Formation energy and volume per atom across crystals that contain cobalt

Using MACE with MACE-MPA-0, the formation energy and volume per atom were calculated for 9 crystals that contain cobalt, and the results are collected below.

```
crystal      structure  formation energy (eV/atom)  volume per atom (Å³)
Zr2MnCoSe2         R3m                       -0.45                  17.2
Al4Co             I4/m                       -0.18                  14.0
Co3Ni2Pt3          R3m                        0.02                  13.1
Co2CuAg             Cm                        0.30                  13.1
CoIr              P3m1                        0.07                  13.0
CoRh             P-6m2                        0.06                  12.9
Al2CoCu         Pmn2_1                       -0.34                  12.5
FeCo7             Fmmm                        0.02                  11.1
CoNi3       Cu3Au type                        0.01                  11.0
```

Among the crystals listed, Co2CuAg has the highest formation energy (0.30 eV/atom) and Zr2MnCoSe2 the lowest (-0.45 eV/atom). For these crystals, volume per atom and formation energy vary largely independently of one another.